Density and volume per atom of crystals of space group I4/mmm

Calculated values (LDA, VASP) of the density and volume per atom are listed for 10 crystals of space group I4/mmm. Unlike the other columns, the mean atomic mass is not a result of the calculations but of the formula.

| crystal | mean atomic mass (u) | density (g/cm³) | volume per atom (Å³) |
|---|---|---|---|
| Au3Pt | 196.50 | 20.18 | 16.17 |
| Ta | 180.95 | 17.06 | 17.62 |
| TaNb2W5 | 160.75 | 16.64 | 16.05 |
| W2Ge3 | 117.11 | 13.19 | 14.74 |
| BaRu2As2 | 97.86 | 8.01 | 20.29 |
| Cd3TeS2 | 88.16 | 6.72 | 21.79 |
| Nb4C3 | 58.24 | 7.93 | 12.20 |
| Fe2Ni | 56.79 | 9.08 | 10.39 |
| VAl3 | 32.97 | 3.89 | 14.09 |
| Si | 28.09 | 2.23 | 20.93 |

The mean atomic mass tends to be higher where the density is higher. An exception: the density of Fe2Ni is higher than that of Cd3TeS2 (9.08 g/cm³ against 6.72 g/cm³), but its mean atomic mass is lower (56.79 u against 88.16 u). Cd3TeS2 has the heavier atoms but is still the less dense of the two. The reason is that its atoms take up more room: 21.79 Å³ per atom against 10.39 Å³ for Fe2Ni. Density is the mean atomic mass divided by the volume per atom, so the larger volume outweighs the heavier atoms. Density: maximum 20.18 g/cm³ (Au3Pt), minimum 2.23 g/cm³ (Si).